## Computed degree of spin polarisation near the Fermi level, density and mean nearest-neighbour distance of crystals that contain nickel

Here we gather the calculated degree of spin polarisation near the Fermi level, density and mean nearest-neighbour distance of 17 crystals that contain nickel. Every value was obtained with PBEsol using GPAW.

| crystal | structure | degree of spin polarisation (%) | density (g/cm³) | mean nearest-neighbour distance (Å) |
|---|---|---|---|---|
| CoNi2Ru | F-43m | 3 | 10.050 | 2.4598 |
| CoNiPtRu3 | P4mm | 3 | 13.467 | 2.5520 |
| Fe3Ni | Cmmm | 7 | 8.518 | 2.4167 |
| CoNi2Mo | F-43m | 15 | 9.808 | 2.4646 |
| CoNiRu2 | Cm | 17 | 11.145 | 2.5193 |
| CrFeNiCu | P4mm | 23 | 8.676 | 2.4304 |
| Fe2NiPt | Cmmm | 39 | 12.332 | 2.5684 |
| Co3Ni3PtW | P-4m2 | 43 | 13.168 | 2.5099 |
| MnFeNiPd | P4mm | 46 | 9.124 | 2.5292 |
| Y2NiO4 | I4/mmm | 54 | 6.014 | 2.0719 |
| ZnNiAuRh | F-43m | 61 | 12.967 | 2.6027 |
| Fe3CoNiPt | P4mm | 63 | 11.191 | 2.4823 |
| NiAu | R-3m | 68 | 15.004 | 2.6540 |
| NiPd | P4/mmm | 73 | 10.833 | 2.5936 |
| CoNi2Pd | F-43m | 75 | 9.970 | 2.4822 |
| NiPd | WC type | 82 | 10.714 | 2.5928 |
| FeNiF4 | Cmmm | 100 | 4.568 | 2.0058 |

Although Fe2NiPt and NiPd (WC type) hardly differ in mean nearest-neighbour distance (2.5684 Å and 2.5928 Å), they are clearly apart in degree of spin polarisation near the Fermi level, the values being 39 % for Fe2NiPt and 82 % for NiPd (WC type). Knowing the mean nearest-neighbour distance of a crystal in this table tells us little about its degree of spin polarisation near the Fermi level, since the two are not related in any evident way. If we separate out the 3 crystals that contain ruthenium, their mean degree of spin polarisation near the Fermi level is 8 %, while the others average 54 %.

A calculation of this sort does not establish that a crystal can be made, and some of the crystals considered here exist only on paper.